Crystals of space group P4/mmm: maximum instantaneous d-shell moment and quasiparticle mass enhancement

The table below lists the maximum instantaneous d-shell moment and quasiparticle mass enhancement of 13 crystals of space group P4/mmm, calculated with PBEsol+DMFT in w2dynamics 1.1.5 on the bands of Quantum ESPRESSO 7.5. The crystal structures had been relaxed with r2SCAN beforehand. The DMFT results are for the paramagnetic state at 600 K. Unlike the other columns, the mean atomic mass came directly from the composition.

| crystal | max. instantaneous moment of a d shell (μB) | mean atomic mass (u) | mass enhancement |
|---|---|---|---|
| MgZr2Ti | 1.6 | 63.7 | 1.033 |
| Al2PtRu | 1.4 | 87.5 | 1.064 |
| MgNbPt2 | 1.7 | 126.8 | 1.073 |
| In6Ni | 0.9 | 106.8 | 1.075 |
| Ru2WMo | 1.8 | 120.5 | 1.143 |
| TaVAl6 | 1.8 | 49.2 | 1.149 |
| YAl2Ni | 1.0 | 50.4 | 1.183 |
| TiAlPt2 | 1.6 | 116.3 | 1.187 |
| CoAuSn4 | 1.4 | 121.8 | 1.200 |
| GaNi5As | 1.0 | 62.6 | 1.366 |
| Ni5GeAs | 1.0 | 63.0 | 1.367 |
| Al4GaCo5 | 1.3 | 47.2 | 1.423 |
| AlFe6SnC2 | 1.9 | 50.5 | 2.342 |

Across these crystals, the maximum instantaneous d-shell moment gave no useful indication of the mean atomic mass.